# Crystals of space group R3 compared by density, longitudinal speed of sound, volume per atom and formation energy

Here we compare 14 crystals of space group R3 by their density, longitudinal speed of sound, volume per atom and formation energy. All values come from calculations with PET-MAD-S 1.6 in UPET.

```
crystal	density (g/cm³)	longitudinal speed of sound (km/s)	volume per atom (Å³)	formation energy (eV/atom)
AlGa2InS6	4.2	5.69	18.88	-0.8109
AlGaIn2S6	4.3	5.30	19.83	-0.8310
Al2GaInSe6	5.4	4.62	21.99	-0.7202
SrAl3Ge3Pb2H3	5.6	3.62	19.90	-0.0882
Ag3SCl	5.9	2.95	21.90	-0.3228
Ag3SBr	6.4	2.81	22.77	-0.2897
Ag3SI	6.7	2.84	23.95	-0.2296
Al3GaPd4	8.3	5.21	14.49	-0.8661
ZrCdAu6Se6	8.7	2.42	25.37	-0.3347
Cu3AuPd2Sn6	9.1	3.63	19.93	-0.1768
Al3Pd4Pb	9.3	4.51	15.95	-0.6582
Ga3Pd4Si	9.5	4.64	14.50	-0.6290
Pd4Bi4TeSe3	9.5	3.45	23.65	-0.3957
Ru4GeSn3	10.4	4.63	16.58	-0.0512
```

The longitudinal speed of sound ranges from 2.42 km/s for ZrCdAu6Se6 to 5.69 km/s for AlGa2InS6. When we move to crystals whose volume per atom is larger, the longitudinal speed of sound mostly becomes lower. AlGa2InS6 runs against this tendency: its volume per atom is larger than that of Ga3Pd4Si (18.88 Å³ against 14.50 Å³), yet its longitudinal speed of sound is higher (5.69 km/s against 4.64 km/s). The results do not tell us whether each of these crystals can be made. Some are known only on paper.